Computed ionisation energy, electron affinity and minimum direct gap of films that contain selenium

The following 10 films that contain selenium were calculated with PBE. The program was GPAW 26.7.0. The table shows their ionisation energy, electron affinity and minimum direct gap. Each structure had first been relaxed with a different method, PBEsol.

\begin{tabular}{lrrrrr}
\hline
crystal & crystal structure & film & ionisation energy (eV) & electron affinity (eV) & minimum direct gap (eV) \\
\hline
ZnCdTeSe(11-20) & P3m1 & 6.4 Å & 5.6 & 3.626 & 2.0 \\
MgHgTeSe(11-20) & P3m1 & 8.9 Å & 5.7 & 4.312 & 1.4 \\
MgCdSe2(010) & Pmn2\_1 & 8.5 Å & 6.1 & 3.962 & 2.2 \\
ZnHgSe2(11-20) & P3m1 & 8.3 Å & 5.6 & 4.285 & 1.3 \\
MgZnSe2(11-20) & – & 8 Å, Se at the surface & 6.1 & 3.611 & 2.5 \\
ZnSe(110) & zinc blende & 10.0 Å & 5.6 & 3.729 & 1.9 \\
Ru2Te3Se(010) & – & 13 Å, Se at the surface & 4.8 & 4.577 & 0.5 \\
GaCuSeS(010) & Cc & 11.5 Å & 5.2 & 4.033 & 1.2 \\
CdSe(10-10) & – & 11 Å, Se at the surface & 5.7 & 4.444 & 1.2 \\
Zn2CdSe3(10-10) & P6\_3mc & 10.6 Å & 5.5 & 4.133 & 1.4 \\
\hline
\end{tabular}

The minimum direct gap and the ionisation energy tend to rise together. Where the minimum direct gap is larger, the ionisation energy is mostly higher too. Not every pair follows this. Zn2CdSe3(10-10) has a minimum direct gap of 1.4 eV, and CdSe(10-10) one of 1.2 eV. The ionisation energy of Zn2CdSe3(10-10) is lower, however, at 5.5 eV compared with 5.7 eV.

The same holds for ZnCdTeSe(11-20) and MgHgTeSe(11-20). The minimum direct gap of ZnCdTeSe(11-20) is 2.0 eV, and that of MgHgTeSe(11-20) is 1.4 eV. Thus ZnCdTeSe(11-20) has the larger minimum direct gap. Its ionisation energy of 5.6 eV is nevertheless lower than the 5.7 eV of MgHgTeSe(11-20). Consider the 3 crystals that contain magnesium. Their mean ionisation energy is 6.0 eV. The remaining crystals average 5.4 eV.